Screening results: minimum optical phonon frequency, shear modulus and elastic constant C12 for crystals of space group Pm-3m that contain nitrogen

We ran GFN1-xTB calculations in tblite 0.8.0 for 7 crystals of space group Pm-3m that contain nitrogen. The table gives the resulting minimum optical phonon frequency, shear modulus and elastic constant C12 for each of them.

```
crystal  min. optical phonon at Γ (cm⁻¹)  shear modulus (GPa)  C12 (GPa)
ScGa3N4                              105                   92      12.93
TiIn3N4                             -284                  103      27.32
TiGa3N4                             -184                   76      64.62
V4C3N                                182                  112     114.94
V4CN3                                124                   87     115.13
Ti4CN3                               210                  117     168.01
Ti4C3N                               225                  137     173.01
```

At the top of the range, the elastic constant C12 of Ti4C3N is highest, at 173.01 GPa. At the bottom sits ScGa3N4, with 12.93 GPa. As a rule, though not without exceptions, a crystal with a higher elastic constant C12 in this table also has a higher minimum optical phonon frequency.

Compare TiIn3N4 with ScGa3N4: the elastic constant C12 is higher for TiIn3N4 (27.32 GPa against 12.93 GPa), while the minimum optical phonon frequency is lower (-284 cm⁻¹ against 105 cm⁻¹). Averaged over the 4 crystals that contain carbon, the elastic constant C12 is 142.77 GPa. For the others it is 34.96 GPa.

The table lists the phonon frequencies, with imaginary frequencies written as negative numbers. An imaginary frequency means the structure would not stay in this form.